# Crystals of space group Cm and their calculated density, formation energy and volume per atom

The table below lists the density, formation energy and volume per atom of 9 crystals of space group Cm, calculated at the PBE level with Quantum ESPRESSO. The mean atomic mass is not a calculated result but follows directly from the chemical formula.

| crystal | density (g/cm³) | formation energy (eV/atom) | volume per atom (Å³) | mean atomic mass (u) |
|---|---|---|---|---|
| Al3Ga2As3N2 | 4.5 | -0.4211 | 17.56 | 47.3 |
| CuAgN2O4 | 3.3 | -0.1647 | 16.32 | 32.9 |
| Al2Ni3Sb2 | 6.9 | -0.3117 | 16.28 | 67.7 |
| Cd2CuGeO4 | 6.0 | -0.8327 | 14.63 | 53.1 |
| Al3BiO6 | 5.3 | -2.3317 | 12.05 | 38.6 |
| NaSiGeN3 | 3.9 | -0.6057 | 11.67 | 27.6 |
| TiTa2CN2 | 10.9 | -0.9190 | 11.43 | 75.0 |
| TiTa4NbC6 | 11.7 | -0.7175 | 11.06 | 78.1 |
| Ta4VCN4 | 13.2 | -0.9683 | 10.64 | 84.3 |

Among the crystals in the table, CuAgN2O4 has the highest formation energy (-0.1647 eV/atom), whereas Al3BiO6 has the lowest (-2.3317 eV/atom). The volume per atom and the formation energy tend to increase together, so that crystals whose volume per atom is larger mostly show a higher formation energy. Not all pairs follow the trend. For Al3BiO6, the volume per atom is larger than for TiTa4NbC6 (12.05 Å³ against 11.06 Å³), while the formation energy of Al3BiO6 (-2.3317 eV/atom) is lower than that of TiTa4NbC6 (-0.7175 eV/atom).

Volumes calculated with PBE are usually slightly larger than measured, so the resulting densities are slightly too low. The present calculations say nothing about whether all of these crystals can be made, and some have so far been described only on paper.